**Maximum shift of a host atom, defect formation energy and maximum gap near the Fermi level of point defects in crystals that contain tin**

Each row is one of 12 point defects in crystals that contain tin. The columns give the maximum shift of a host atom, defect formation energy and maximum gap near the Fermi level. These are calculated values (PBEsol, VASP).

```
crystal     crystal structure                                                     defect  max. shift of a host atom (Å)  defect formation energy (eV)  max. gap near the Fermi level (eV)
Sn4Se5S3                   Cm  S-on-Sn antisite (next to 1 S and 5 Se), cell of 24 atoms                            0.1                         2.163                               0.357
Si4SnC5                  P3m1           Si-on-C antisite (site 4 of 5), cell of 40 atoms                            0.3                         3.574                               0.268
RbKSn2O3                 R-3m                                O vacancy, cell of 27 atoms                            0.3                         3.992                               0.438
SiGeSn2O8                 I-4          Ge-on-Sn antisite (4-fold site), cell of 24 atoms                            0.2                         1.141                               1.259
Zn3CdSn2O8               Imm2  O vacancy (next to 1 Cd, 1 Sn and 2 Zn), cell of 27 atoms                            0.4                         3.210                               0.738
ZnSnO3                    R32                  O vacancy (site 1 of 2), cell of 39 atoms                            0.2                         3.313                               1.590
K2Sn2O3                 I2_13                           K interstitial, cell of 29 atoms                            0.5                         2.867                               1.109
SnO2                 I4_1/amd                           O interstitial, cell of 31 atoms                            0.6                         4.513                               0.987
Si5SnC6                  P3m1          Sn-on-Si antisite (site 1 of 5), cell of 48 atoms                            0.2                         2.587                               0.629
SnSeS                    Imma                         S-on-Se antisite, cell of 24 atoms                            0.0                        -0.128                               0.324
SnS2                        –                  Sn-on-S antisite, sheet, cell of 36 atoms                            0.2                         2.002                               0.317
Mg2SiSnN4                 I-4          Si-on-Mg antisite (site 2 of 2), cell of 40 atoms                            0.3                         2.232                               1.706
```

As a rule, a higher defect formation energy comes with a larger maximum shift of a host atom. There may be exceptions. Compare the O vacancy in ZnSnO3 (defect formation energy 3.313 eV, maximum shift of a host atom 0.2 Å) with the Si-on-Mg antisite in Mg2SiSnN4 (defect formation energy 2.232 eV, maximum shift of a host atom 0.3 Å). The O vacancy in ZnSnO3 has the higher defect formation energy, yet the smaller maximum shift of a host atom. The defect formation energy is highest for the O interstitial in SnO2 (4.513 eV) and lowest for the S-on-Se antisite in SnSeS (-0.128 eV). Group the crystals by whether they contain sulfur. The 3 that do have a mean defect formation energy of 1.346 eV. Those that do not have a mean of 3.048 eV. Each defect is neutral. Its energy counts atoms that are exchanged with the pure elements.